The table lists the density and mean nearest-neighbour distance of 14 crystals that contain antimony, calculated with PBE in CP2K. The mean atomic mass was obtained from the formula of each crystal, not calculated.

```
crystal	structure	density (g/cm³)	mean nearest-neighbour distance (Å)	mean atomic mass (u)
LaYRu4Sb4	C2/m	8.37	2.765	112
InSb	Pmmn	6.87	3.078	118
NbSb2O3	P4/mmm	6.65	2.207	64
GeSb	NiAs type	6.36	2.944	97
Sb8TeSe3	P3m1	6.09	2.948	112
Y2MgSb2	P4/mbm	5.43	3.052	89
B2SbN	R3m	5.24	1.797	39
In4SbAs2P	Cm	5.15	2.661	95
Ga2In2Sb3P	Amm2	5.12	2.637	96
In4SbAsP2	P-4m2	4.99	2.658	90
InAlSb2	Pmn2_1	4.80	2.739	96
Al2InSb3	I-4m2	4.58	2.735	89
ScGeSbS4	I-4m2	3.89	2.630	53
KSbSO2	P4mm	3.67	2.274	45
```

Values of mean nearest-neighbour distance range from 1.797 Å for B2SbN to 3.078 Å for InSb. In most cases, the larger the mean nearest-neighbour distance, the higher the mean atomic mass. Exceptions exist. One is Y2MgSb2, whose mean nearest-neighbour distance of 3.052 Å is larger than the 2.637 Å of Ga2In2Sb3P, while its mean atomic mass of 89 u is lower than the 96 u of Ga2In2Sb3P. For In4SbAsP2 and ScGeSbS4, the mean nearest-neighbour distance is almost the same, 2.658 Å and 2.630 Å, whereas the mean atomic mass is clearly different, 90 u and 53 u.

Such calculations leave open whether all of these crystals can be made. Several are so far only on paper.